This table contains 8 crystals that contain germanium. Their minimum optical phonon frequency, maximum zone-centre phonon frequency without LO shift and band gap were not taken from experiment but calculated with PBEsol in GPAW.

```
crystal        structure  min. optical phonon at Γ (cm⁻¹)  max. phonon at Γ, no LO shift (cm⁻¹)  band gap (eV)
Ba3Ge2          P4_32_12                             29.0                                   191          0.373
GeSn2Te2S           P3m1                             55.2                                   195          0.164
HfNiGe      half-Heusler                            199.9                                   251          0.607
TiTaGe2             Pmm2                             87.6                                   320          0.000
Si3Ge               R-3m                             32.8                                   522          0.000
Si4Ge2SnC3          P3m1                             51.9                                   761          0.000
Mg2GeO4           spinel                            201.7                                   761          3.134
Hf2SiGeO8           P2/m                             95.3                                   862          1.655
```

A tendency is seen for the band gap to be larger where the minimum optical phonon frequency is higher. One deviation is found for TiTaGe2 and Ba3Ge2. The minimum optical phonon frequency is 87.6 cm⁻¹ for TiTaGe2 and 29.0 cm⁻¹ for Ba3Ge2, while the band gap is 0.000 eV and 0.373 eV, so the band gap of TiTaGe2 is smaller despite its higher minimum optical phonon frequency. A similar minimum optical phonon frequency does not imply a similar band gap, as seen for HfNiGe (199.9 cm⁻¹, 0.607 eV) and Mg2GeO4 (201.7 cm⁻¹, 3.134 eV).